Films that contain sodium compared by ionisation energy, band gap and mean nearest-neighbour distance

For 13 films that contain sodium, the ionisation energy, band gap and mean nearest-neighbour distance below were calculated with PBEsol in VASP.

<table>
<tr><th>crystal</th><th>crystal structure</th><th>film</th><th>ionisation energy (eV)</th><th>band gap (eV)</th><th>mean nearest-neighbour distance (Å)</th></tr>
<tr><td>NaLiSb2Se4(010)</td><td>Cm</td><td>8.6 Å</td><td>4.908</td><td>0.36</td><td>2.6093</td></tr>
<tr><td>Na3Cu2F5(110)</td><td>I4/mmm</td><td>7.1 Å</td><td>3.247</td><td>0.57</td><td>2.0525</td></tr>
<tr><td>NaZnP(100)</td><td>P4/nmm</td><td>8.0 Å</td><td>3.629</td><td>0.69</td><td>2.5612</td></tr>
<tr><td>NaAgO2(100)</td><td>C2/m</td><td>5.6 Å</td><td>5.605</td><td>0.77</td><td>2.0859</td></tr>
<tr><td>NaBiS2(010)</td><td>Fdd2</td><td>8.7 Å</td><td>4.823</td><td>0.89</td><td>2.6715</td></tr>
<tr><td>NaNO2(100)</td><td>Imm2</td><td>8.9 Å</td><td>5.453</td><td>2.20</td><td>1.5510</td></tr>
<tr><td>KNa2SbS4(001)</td><td>I-42m</td><td>7.8 Å</td><td>6.216</td><td>2.37</td><td>2.5802</td></tr>
<tr><td>Na3PS4(001)</td><td>I-43m</td><td>6.9 Å</td><td>5.949</td><td>2.67</td><td>2.3332</td></tr>
<tr><td>Na2Li3I5(110)</td><td>–</td><td>10 Å, Na at the surface</td><td>5.083</td><td>3.21</td><td>2.9389</td></tr>
<tr><td>NaNbO3(10-11)</td><td>R-3</td><td>4.4 Å</td><td>6.516</td><td>3.88</td><td>1.9281</td></tr>
<tr><td>NaCl(110)</td><td>rock salt</td><td>15.8 Å</td><td>6.241</td><td>4.37</td><td>2.7525</td></tr>
<tr><td>K2Na3Cl5(001)</td><td>–</td><td>14 Å, K at the surface</td><td>5.529</td><td>4.73</td><td>2.8035</td></tr>
<tr><td>KNaF2(11-20)</td><td>R-3m</td><td>3.5 Å</td><td>6.096</td><td>5.04</td><td>2.2423</td></tr>
</table>

As a rule, a higher ionisation energy goes with a larger band gap in this table. One exception: KNa2SbS4(001) has a higher ionisation energy than K2Na3Cl5(001) (6.216 eV against 5.529 eV), while its band gap is smaller (2.37 eV against 4.73 eV). KNa2SbS4(001) (6.216 eV) and NaCl(110) (6.241 eV) nearly match in ionisation energy. In band gap they differ clearly, 2.37 eV against 4.37 eV. The highest ionisation energy belongs to NaNbO3(10-11), the lowest to Na3Cu2F5(110).